### Comparing maximum gap near the Fermi level and maximum atomic spin moment across point defects in crystals that contain oxygen

For 10 point defects in crystals that contain oxygen, we worked out the maximum gap near the Fermi level and maximum atomic spin moment. The method was r2SCAN, and the program was VASP. The table shows the values.

| crystal | crystal structure | defect | max. gap near the Fermi level (eV) | max. spin moment of an atom (μB) |
|---|---|---|---|---|
| MgZn7O8 | Cm | Zn vacancy (site 1 of 5), cell of 31 atoms | 1.462 | 0.4 |
| InGaZnO4 | R3m | Mg-doped, cell of 28 atoms | 2.196 | 0.1 |
| ScInSi2O7 | C2 | In interstitial, cell of 34 atoms | 1.670 | 0.2 |
| NaNO2 | Imm2 | Na interstitial, cell of 33 atoms | 2.329 | 0.2 |
| YNbO4 | P2/c | Ti-doped, cell of 24 atoms | 2.929 | 0.8 |
| BiVO4 | I4_1/a | close pair of Cl dopants, cell of 24 atoms | 1.630 | 1.7 |
| WO3 | P6/mmm | 16.7% Hf | 0.708 | 0.2 |
| ScZn3GaO6 | R3m | Zn vacancy (site 3 of 3), cell of 32 atoms | 2.168 | 0.4 |
| ZnO | zinc blende | 3.7% N | 0.829 | 0.3 |
| SrSnO3 | Imma | 2.78% P | 0.998 | 0.4 |

The largest maximum atomic spin moment belongs to BiVO4 (close pair of Cl dopants), with 1.7 μB. The smallest maximum atomic spin moment belongs to Mg-doped InGaZnO4, with 0.1 μB. For these crystals, the maximum atomic spin moment does not follow the maximum gap near the Fermi level in any clear way.